### Crystals of space group I4/mmm compared by density and mean nearest-neighbour distance

This memo covers 8 crystals of space group I4/mmm. Their density and mean nearest-neighbour distance come from PBE+D3(BJ) calculations run in VASP and are given in the table that follows. The mean atomic mass follows from the formula, so it does not depend on the method used.

```
crystal,density (g/cm³),mean atomic mass (u),mean nearest-neighbour distance (Å)
Na2HgO2,6.011,55.71,2.1349
Sr3Co2Cl2O5,4.971,44.30,2.2469
CaGe2,4.358,61.78,2.5600
CaHg2P2,7.498,100.64,2.6331
CaHg2As2,7.832,118.22,2.7342
Sb2TeS2,5.877,87.05,2.8334
Ca4PI5,3.557,82.58,2.9647
CaHg2Sb2,7.950,136.96,2.9783
```

The table shows a positive tendency between mean nearest-neighbour distance and mean atomic mass. A larger mean nearest-neighbour distance mostly comes with a higher mean atomic mass. When Ca4PI5 and CaHg2P2 are compared, the tendency is reversed: Ca4PI5 has the larger mean nearest-neighbour distance, 2.9647 Å against 2.6331 Å, yet its mean atomic mass is lower, 82.58 u against 100.64 u. Of the crystals listed, CaHg2Sb2 has the largest mean nearest-neighbour distance (2.9783 Å) and Na2HgO2 has the smallest mean nearest-neighbour distance (2.1349 Å). Compare Ca4PI5 (mean nearest-neighbour distance 2.9647 Å) with CaHg2Sb2 (mean nearest-neighbour distance 2.9783 Å). The mean nearest-neighbour distance is nearly the same, yet the mean atomic mass is 82.58 u in one case and 136.96 u in the other.